I used VASP 6.6.1 with MS2 to calculate the band gaps of 11 crystals of space group P1, and the table lists the results. The crystal structures were relaxed beforehand with a different method, PBE. The column of mean atomic masses is derived from the formulas alone.

```
crystal	mean atomic mass (u)	band gap (eV)
Sr4Hf4Pb4BiAs	156	0.00
Cs2Ga2Te3S	103	1.92
Cs2Ga2TeS3	79	2.84
Al2In4As5P	77	0.78
AlGaIn2As2P2	67	0.79
Hf2NbWO8	63	0.00
Co2Ni2Si3Ge	49	0.00
HfSi2SnO8	40	3.59
Al5In3O12	34	2.92
ZrSi2SnO8	33	3.64
SiGeN2O	29	3.83
```

Where one crystal has a higher mean atomic mass than another, its band gap is in most cases smaller. Compared with Hf2NbWO8, Cs2Ga2Te3S has a higher mean atomic mass, 103 u against 63 u. Its band gap, however, is larger: 1.92 eV for Cs2Ga2Te3S and 0.00 eV for Hf2NbWO8.